## Density of states near the Fermi level and volume per atom across a set of crystals of space group P-6m2

This section looks at 9 crystals of space group P-6m2. For each of them, the density of states near the Fermi level and volume per atom were calculated with r2SCAN, using GPAW 26.7.0.

```
crystal    DOS within 0.2 eV of the Fermi level (states/eV per atom)  volume per atom (Å³)
Ru3Si2                                                          0.94                  14.7
HfTaWC                                                          0.78                  15.3
TiCo6Mo                                                         0.77                  11.2
Cs2TiPCl                                                        0.53                  37.2
AgAu2Sn                                                         0.47                  21.9
Li2CdSi                                                         0.46                  18.3
Be3InAs2P                                                       0.29                  17.1
Cd4As2Se                                                        0.07                  29.4
Ta4VN5                                                          0.05                  10.4
```

The density of states near the Fermi level ranges from 0.05 states/eV per atom for Ta4VN5 up to 0.94 states/eV per atom for Ru3Si2. Knowing the volume per atom of a crystal here does not say much about its density of states near the Fermi level.